Each row of the table is one of 14 point defects in crystals that contain bismuth, and the columns give the distance to the site's neighbours and change in volume per atom. All values come from calculations with PET-OMat-S, run in UPET.

```
crystal,crystal structure,defect,mean distance to neighbours (Å),change in volume (%)
La3Au3Bi4,I-43d,"Ge-doped, cell of 40 atoms",2.70,-0.98
Ga4Bi3As,Amm2,"Ge-doped, cell of 32 atoms",2.54,-0.43
In2Pd2Bi,P3m1,25% Pb,2.92,2.72
La4Bi3,I-43d,8.33% Mg,3.47,0.08
Ga2BiSb,I-42d,"Te-doped, cell of 32 atoms",2.83,0.37
Rh3Bi2S2,C2/m,25% Sn,2.86,-1.23
Ca2Mg4Bi3As,P3m1,25% In,3.28,3.09
ScAl2BiO6,R3,"Cd-doped, cell of 40 atoms",2.40,-0.95
MoBi6O12,R-3,"Ge-doped, cell of 57 atoms",2.46,0.44
Bi2SeO2,I4/mmm,"Co-doped, cell of 25 atoms",1.95,-1.12
In5Bi2P3,I-4m2,20% Si,2.57,-5.27
BaBiO3,C2/m,"La-doped, cell of 30 atoms",2.46,-0.12
Li7BiO6,R3,"F-doped, cell of 28 atoms",2.11,3.71
K2NbBiO6,Fm-3m,"N-doped, cell of 30 atoms",2.14,1.30
```

La4Bi3 with 8.33% Mg has the largest distance to the site's neighbours in this set, 3.47 Å, while Co-doped Bi2SeO2 has the smallest, 1.95 Å. Knowing the distance to the site's neighbours of a crystal in this set does not tell you much about its change in volume per atom. The distance to the site's neighbours hardly separates Ge-doped Ga4Bi3As (2.54 Å) from In5Bi2P3 with 20% Si (2.57 Å), whereas the change in volume per atom does: -0.43 % for Ge-doped Ga4Bi3As and -5.27 % for In5Bi2P3 with 20% Si.